**Crystals of space group P-42m: elastic constant C12, elastic constant C11, lattice parameter a and Debye temperature**

In this exercise we look at 9 crystals of space group P-42m. Their elastic constant C12, elastic constant C11, lattice parameter a and Debye temperature were calculated with PBEsol, using the unnamed code, and are listed in the table.

```
crystal     C12 (GPa)  C11 (GPa)  a (Å)  elastic Debye temperature (K)
Sc2Ga5InN8        140     217.24   4.63                            501
ScAl2InN4         140     213.90   4.59                            563
YAl2InN4          131     196.90   4.68                            472
Si14SnC            68     157.38   5.37                            555
Si14GeSn           59     144.72   5.51                            529
Ga4SbAs2P          47     105.16   5.72                            324
ZnAl2Te4           33      56.46   5.89                            223
Al2CdTe4           35      50.47   5.95                            190
Al2HgTe4           35      50.28   5.94                            178
```

The 3 crystals that contain indium have a mean elastic constant C12 of 137 GPa. For the others, the mean is 46 GPa. In most cases, a crystal with a larger lattice parameter a has a lower elastic constant C12. Against this tendency, Al2CdTe4 has a larger lattice parameter a than ZnAl2Te4 (5.95 Å against 5.89 Å) and still a higher elastic constant C12 (35 GPa against 33 GPa).